The maximum atomic spin moment and gap between filled and empty levels given here for 13 point defects in crystals that contain oxygen came from PBEsol+U calculations run in VASP. Before these calculations, all structures were relaxed with PBEsol.

| crystal | crystal structure | defect | max. spin moment of an atom (μB) | gap between filled and empty levels (eV) |
|---|---|---|---|---|
| MnGeO3 | R-3 | Bi-doped, cell of 40 atoms | 4.599 | 0.03 |
| La2AlFeO6 | C2/m | 4.17% N | 4.281 | 1.06 |
| V2CoO6 | C2/m | Ti-doped, cell of 27 atoms | 3.030 | 0.32 |
| ZrSiO4 | I4_1/a | V-doped, cell of 24 atoms | 1.088 | 1.77 |
| GeSnO4 | Cmmm | V-doped, cell of 24 atoms | 1.023 | 1.62 |
| In2O3 | R-3c | 25% Ce | 0.974 | 0.00 |
| Zn3CdO4 | Amm2 | 16.7% Cu | 0.749 | 0.72 |
| CaV2O6 | C2/m | W-doped, cell of 27 atoms | 0.517 | 0.25 |
| HfO2 | P2_1/c | 12.5% Cu | 0.452 | 0.00 |
| Zn4SiGeO8 | P3m1 | N-doped, cell of 28 atoms | 0.377 | 0.00 |
| Sr2HfTiO6 | I4/m | Hf vacancy, cell of 39 atoms | 0.360 | 0.00 |
| Mg2TiO4 | Imma | P-doped, cell of 28 atoms | 0.317 | 0.00 |
| MgNiO3 | R-3 | Mg-on-Ni antisite, cell of 40 atoms | 0.265 | 0.00 |

A larger gap between filled and empty levels tended to go with a larger maximum atomic spin moment in this table. An example that did not follow was V-doped GeSnO4 against Bi-doped MnGeO3. The gap between filled and empty levels was 1.62 eV for V-doped GeSnO4 and 0.03 eV for Bi-doped MnGeO3, yet the maximum atomic spin moment of V-doped GeSnO4 (1.023 μB) was smaller than that of Bi-doped MnGeO3 (4.599 μB).